For 6 crystals with the zinc-blende structure that contain selenium, the mean nearest-neighbour distance and formation energy were calculated with rev-vdW-DF2 using VASP 6.6.1, and the results are collected in the table. No calculation was needed for the mean atomic mass, which followed from the formula.

| crystal | mean atomic mass (u) | mean nearest-neighbour distance (Å) | formation energy (eV/atom) |
|---|---|---|---|
| GeSe | 75.80 | 2.73 | 0.0549 |
| CuSe | 71.26 | 2.37 | −0.1094 |
| SnSe | 98.84 | 2.91 | −0.1572 |
| NiSe | 68.83 | 2.30 | −0.1892 |
| PbSe | 143.09 | 2.96 | −0.2980 |
| CdSe | 95.69 | 2.66 | −0.5618 |

Of the crystals in the table, PbSe had the largest mean nearest-neighbour distance, at 2.96 Å, and NiSe the smallest mean nearest-neighbour distance, at 2.30 Å. A higher mean atomic mass tended to go with a larger mean nearest-neighbour distance in this set. Against this tendency, CdSe had a higher mean atomic mass than GeSe (95.69 u against 75.80 u) but a mean nearest-neighbour distance that was smaller (2.66 Å against 2.73 Å). Along the series GeSe 2.73 Å, SnSe 2.91 Å, PbSe 2.96 Å, in which one element moved down its group while the rest stayed the same, every step raised the mean nearest-neighbour distance.